## Change in volume per atom and distance to the site's neighbours of point defects in crystals that contain aluminium

The change in volume per atom and distance to the site's neighbours of 16 point defects in crystals that contain aluminium, calculated at the SevenNet-l3i5 level with SevenNet 0.13.0, are listed in the table.

```
crystal      crystal structure                                                               defect  change in volume (%)  mean distance to neighbours (Å)
MgAl2O4                   Cmcm                                           Na-doped, cell of 42 atoms                   1.3                            2.255
Al3GaIn2N6                P31m                                           Si-doped, cell of 36 atoms                  −0.5                            1.826
GaAlAs2                    R3m                                           Ge-doped, cell of 28 atoms                   0.3                            2.513
Al2InN3                   P3m1                                           Se-doped, cell of 36 atoms                   3.9                            2.488
Al2PN                       Cm                   25% Si, −2.25% biaxial strain in the (10-10) plane                  −0.1                            2.329
Al2Cu3Pt5                 C2/m                                                               20% Zn                  −0.8                            2.713
V3Al                     Pm-3n                                           Zn-doped, cell of 32 atoms                  −0.4                            2.682
Al2InAsP2                 P3m1                                                               25% Cd                  −0.7                            2.568
ScAlN2                    P3m1                                            C-doped, cell of 36 atoms                   0.5                            2.123
Al2Cu                   I4/mcm                                                                25% V                   2.8                            2.561
YAlGa4N6                  P3m1                                                              16.7% C                   1.0                            2.003
Cs2Al2As2O7               Imm2                                            N-doped, cell of 26 atoms                   0.3                            1.790
TiAl3                     C2/m                                           Sc-doped, cell of 24 atoms                   2.1                            2.932
AlRu                      R-3m  Sn-doped, −1.5% biaxial strain in the (111) plane, cell of 32 atoms                   1.3                            2.666
Al5Co2Ni2Ir                R3m                                                               20% Sn                   7.1                            2.653
AlNi                 CsCl type                                                               25% Ga                   0.7                            2.506
```

With 2.932 Å, the distance to the site's neighbours of Sc-doped TiAl3 is the largest in the set. The smallest distance to the site's neighbours, 1.790 Å, is calculated for N-doped Cs2Al2As2O7. A clear connection between distance to the site's neighbours and change in volume per atom cannot be established from these data.

Similar distances to the site's neighbours are obtained for Se-doped Al2InN3 and AlNi with 25% Ga (2.488 Å against 2.506 Å), whereas their changes in volume per atom are clearly distinct (3.9 % against 0.7 %). A mean distance to the site's neighbours of 2.154 Å is found for the 5 crystals that contain nitrogen, and of 2.531 Å for the others.